# Crystals of space group R3m: density and band gap

Collected here are 6 crystals of space group R3m together with their density and band gap, as calculated in VASP with PBE+D3(BJ).

```
crystal    density (g/cm³)  band gap (eV)
AlBiTeSe2            6.586            0.4
AlSbTeSe2            5.694            0.3
Ga2B3AsN4            5.314            0.0
W3MoS8               7.221            0.9
ZrHfN2Cl2            5.998            1.9
ZnSiO3               4.447            0.0
```

Crystals with a larger band gap tend to have a higher density as well. Not every pair fits, however. Compared with AlBiTeSe2, ZrHfN2Cl2 has the larger band gap, 1.9 eV against 0.4 eV, and still its density of 5.998 g/cm³ is lower than the 6.586 g/cm³ of AlBiTeSe2.

Whether each of these crystals can be made is not something these calculations can decide, and some of them have so far existed only on paper.